Density of states near the Fermi level and Fermi velocity of crystals that contain tantalum

The 10 crystals that contain tantalum in the table are listed with their density of states near the Fermi level and Fermi velocity. These were obtained from calculations with r2SCAN in GPAW 26.7.0. Before these calculations, the structures were relaxed with PBEsol. Mean atomic masses are obtained from the formulas, independently of any calculation.

| crystal | structure | DOS within 0.2 eV of the Fermi level (states/eV per atom) | mean Fermi velocity (×10⁵ m/s) | mean atomic mass (u) |
|---|---|---|---|---|
| Ta2Ge | CdI2 type | 0.4 | 3.895 | 144.8 |
| TaRuWMo | F-43m | 0.7 | 4.201 | 140.5 |
| TaWAs2 | Pmm2 | 0.4 | 4.570 | 128.7 |
| TaRh3 | Cu3Au type | 0.5 | 5.674 | 122.4 |
| TaVRu2 | P4/mmm | 0.9 | 3.770 | 108.5 |
| TaAlCo2 | P4/mmm | 0.6 | 4.038 | 81.4 |
| TaMoC2 | Pmm2 | 0.6 | 3.787 | 75.2 |
| TaMoC2 | Imm2 | 0.6 | 3.405 | 75.2 |
| TaNbC2 | R-3m | 0.3 | 7.869 | 74.5 |
| TiTaC2 | R-3m | 0.3 | 7.251 | 63.2 |

In most cases, a crystal whose density of states near the Fermi level is higher has a lower Fermi velocity. Compare TaRuWMo with Ta2Ge: the density of states near the Fermi level is 0.7 states/eV per atom and 0.4 states/eV per atom, so TaRuWMo has the higher density of states near the Fermi level. The Fermi velocity of TaRuWMo (4.201 ×10⁵ m/s) is nevertheless higher than that of Ta2Ge (3.895 ×10⁵ m/s).